### Computed values for crystals of space group Pm that contain germanium: volume per atom and minimum optical phonon frequency

The volume per atom and minimum optical phonon frequency of 6 crystals of space group Pm that contain germanium are shown below. They were computed with UPET at the PET-MAD-S 1.6 level.

```
crystal     volume per atom (Å³)  min. optical phonon at Γ (cm⁻¹)
GeSnPb3C3                  21.27                               39
Pt8Si5Ge3                  15.64                              -25
ZrSi2Ge3N8                 12.43                               75
HfSi2Ge3N8                 12.35                               62
TiSi2Ge3N8                 11.89                              115
TiSi4GeN8                  11.26                              130
```

TiSi4GeN8 has the highest minimum optical phonon frequency in the table (130 cm⁻¹). The lowest belongs to Pt8Si5Ge3 (-25 cm⁻¹). Crystals with a larger volume per atom mostly have a lower minimum optical phonon frequency. GeSnPb3C3 and Pt8Si5Ge3 are an exception. GeSnPb3C3 has the larger volume per atom (21.27 Å³ against 15.64 Å³). Yet its minimum optical phonon frequency is higher, at 39 cm⁻¹ against -25 cm⁻¹.

Some frequencies in the table are negative. By convention, these are imaginary frequencies. Their presence shows that the structure is not stable in this form.